**Calculated volume per atom, effective hole mass and minimum direct gap across crystals of three elements**

The table lists the volume per atom, effective hole mass and minimum direct gap of 9 crystals of three elements, which we calculate with LAK in VASP 6.6.1.

```
crystal,structure,volume per atom (Å³),hole mass (mₑ),minimum direct gap (eV)
GaAlSb2,P-4m2,30.710,0.1,0.9
B2PN,P-4m2,8.853,0.3,1.1
PbZrO3,Amm2,15.130,0.7,3.5
GaAgO2,R-3m,12.557,0.9,2.3
Al5Sb3As2,I-4m2,27.746,0.2,1.4
Sc2BN3,P3m1,12.293,2.1,2.2
Al5As4P,I-4m2,22.956,0.3,2.3
In2BN3,P3m1,12.916,0.3,0.6
Al2InAs3,P3m1,25.563,0.2,1.5
```

At 30.710 Å³, the volume per atom of GaAlSb2 exceeds that of every other crystal here, and at 8.853 Å³, the volume per atom of B2PN falls below all the rest. Crystals with a larger effective hole mass mostly have a smaller volume per atom. PbZrO3 and B2PN run against this tendency: PbZrO3 has the larger effective hole mass of the two (0.7 mₑ against 0.3 mₑ), yet its volume per atom, 15.130 Å³, is larger than that of B2PN, 8.853 Å³. Averaged over the 4 crystals that contain aluminium, the volume per atom comes to 26.744 Å³, against 12.350 Å³ for the rest.